## Results for crystals that contain tantalum: Poisson's ratio, Debye temperature and elastic constant C13

For 7 crystals that contain tantalum, the table gives the Poisson's ratio, Debye temperature and elastic constant C13 as calculated with MACE-MPA-0 in MACE 0.3.16.

| crystal | Poisson's ratio | elastic Debye temperature (K) | C13 (GPa) |
|---|---|---|---|
| TaTe4 (P4/mcc) | 0.240 | 189.29 | 14.2 |
| Ta2Al3C4 (P6_3/mmc) | 0.274 | 583.98 | 145.5 |
| Zr2TaAlW4 (P4/mmm) | 0.395 | 229.43 | 160.3 |
| TiTaNb2Co8 (R3m) | 0.353 | 392.84 | 167.4 |
| Ta2NbVC2N2 (P3m1) | 0.352 | 450.29 | 168.9 |
| TaNbN (P3m1) | 0.396 | 318.83 | 207.0 |
| TaNb2CN2 (P-3m1) | 0.382 | 439.99 | 285.4 |

On the whole, the Poisson's ratio rises with the elastic constant C13, though not in every case. An exception is Ta2NbVC2N2: its elastic constant C13 is higher than that of Zr2TaAlW4 (168.9 GPa against 160.3 GPa), yet its Poisson's ratio is lower (0.352 against 0.395).

No crystal in the table exceeds the elastic constant C13 of TaNb2CN2 (285.4 GPa), and none falls below that of TaTe4 (14.2 GPa). The mean elastic constant C13 is 207.2 GPa for the 4 crystals that contain niobium and 106.7 GPa for all others.